### Elastic constant C44, formation energy, bulk modulus and mean nearest-neighbour distance of crystals of space group P4/mmm

Below are elastic constant C44, formation energy, bulk modulus and mean nearest-neighbour distance of 10 crystals of space group P4/mmm. None of the values is measured. They were computed in MACE with MACE-MPA-0.

<table>
<tr><th>crystal</th><th>C44 (GPa)</th><th>formation energy (eV/atom)</th><th>bulk modulus (GPa)</th><th>mean nearest-neighbour distance (Å)</th></tr>
<tr><td>Fe8Co7Ni</td><td>140.76</td><td>−0.043</td><td>203.4</td><td>2.47</td></tr>
<tr><td>FeCo6Pt</td><td>124.67</td><td>−0.006</td><td>188.8</td><td>2.53</td></tr>
<tr><td>Mg2ZrHfO6</td><td>30.22</td><td>−2.667</td><td>177.8</td><td>2.17</td></tr>
<tr><td>HfAlNi6</td><td>121.41</td><td>−0.487</td><td>173.5</td><td>2.53</td></tr>
<tr><td>Cu9Pt2Rh</td><td>90.26</td><td>−0.084</td><td>149.4</td><td>2.63</td></tr>
<tr><td>Ni2AuSn</td><td>69.50</td><td>−0.092</td><td>135.7</td><td>2.71</td></tr>
<tr><td>NbSnPb2O6</td><td>47.39</td><td>−1.795</td><td>132.9</td><td>2.21</td></tr>
<tr><td>Al5Co</td><td>31.45</td><td>−0.195</td><td>98.5</td><td>2.64</td></tr>
<tr><td>Mg5ZnS6</td><td>50.80</td><td>−1.274</td><td>71.6</td><td>2.59</td></tr>
<tr><td>MgZr2As3Cl</td><td>17.26</td><td>−0.927</td><td>66.2</td><td>2.67</td></tr>
</table>

No crystal here exceeds Fe8Co7Ni in elastic constant C44, at 140.76 GPa. None falls below MgZr2As3Cl, at 17.26 GPa. The trend is positive. A higher elastic constant C44 usually comes with a higher formation energy.

Not every pair fits. For HfAlNi6, the elastic constant C44 is 121.41 GPa, higher than the 69.50 GPa of Ni2AuSn. Its formation energy of −0.487 eV/atom is lower than the −0.092 eV/atom of Ni2AuSn. A mean elastic constant C44 of 32.76 GPa holds for the 3 crystals that contain magnesium. The remaining ones average 89.35 GPa.

These calculations do not show whether all of these crystals can be made. Some exist only on paper.